Films that contain cadmium: electron affinity, ionisation energy, minimum direct gap and mean nearest-neighbour distance

We calculate the electron affinity, ionisation energy, minimum direct gap and mean nearest-neighbour distance of 6 films that contain cadmium with PBE+D3(BJ), using CP2K 2026.2, and collect the results in the table below.

```
crystal	crystal structure	film	electron affinity (eV)	ionisation energy (eV)	minimum direct gap (eV)	mean nearest-neighbour distance (Å)
CdS(10-10)	wurtzite	7.1 Å	4.271	5.923	1.65	2.49
SrCd2SbP(11-20)	–	9 Å, P at the surface	3.158	3.613	0.46	2.79
CaCdAsBr(11-20)	P-6m2	9.6 Å	2.983	4.464	1.53	2.73
ZnCdTe2(110)	–	9 Å, Te at the surface	3.219	4.864	1.64	2.67
CaCd2P2(11-20)	P-3m1	6.5 Å	4.067	4.464	0.40	2.67
SrCd2SbAs(11-20)	–	9 Å, As at the surface	3.302	3.703	0.40	2.85
```

The mean nearest-neighbour distance mostly decreases as the ionisation energy increases: a higher ionisation energy usually comes with a smaller mean nearest-neighbour distance. SrCd2SbAs(11-20) departs from this trend: its ionisation energy is higher than that of SrCd2SbP(11-20) (3.703 eV against 3.613 eV), yet its mean nearest-neighbour distance is larger (2.85 Å against 2.79 Å). Of all crystals listed, SrCd2SbAs(11-20) shows the largest mean nearest-neighbour distance, at 2.85 Å, while CdS(10-10) shows the smallest, at 2.49 Å.